Below are volume per atom, Fermi velocity and density of states near the Fermi level for 11 crystals of space group I4/mmm. Every value comes from PBE calculations done in GPAW 26.7.0.

| crystal | volume per atom (Å³) | mean Fermi velocity (×10⁵ m/s) | DOS within 0.2 eV of the Fermi level (states/eV per atom) |
|---|---|---|---|
| NiCu2 | 11.6 | 4.5 | 0.66 |
| ZrAg2 | 19.1 | 2.2 | 0.56 |
| Ga | 18.8 | 15.8 | 0.40 |
| LiAg3 | 17.1 | 10.6 | 0.30 |
| Ti | 17.2 | 3.0 | 2.03 |
| TiNbAl2 | 16.5 | 3.9 | 0.67 |
| Al2Pb | 22.5 | 11.1 | 0.48 |
| CoSi2 | 12.1 | 5.8 | 0.36 |
| WMo2 | 15.9 | 6.9 | 0.58 |
| SrGe2 | 29.7 | 4.8 | 0.50 |
| Nb2Mo | 17.2 | 5.4 | 0.88 |

Ti has the highest density of states near the Fermi level of the set, 2.03 states/eV per atom, while the lowest density of states near the Fermi level is that of LiAg3, 0.30 states/eV per atom. There is a general tendency for a higher density of states near the Fermi level to come with a lower Fermi velocity. Compared with ZrAg2, Nb2Mo has a higher density of states near the Fermi level, 0.88 states/eV per atom against 0.56 states/eV per atom, and nevertheless a higher Fermi velocity, 5.4 ×10⁵ m/s against 2.2 ×10⁵ m/s.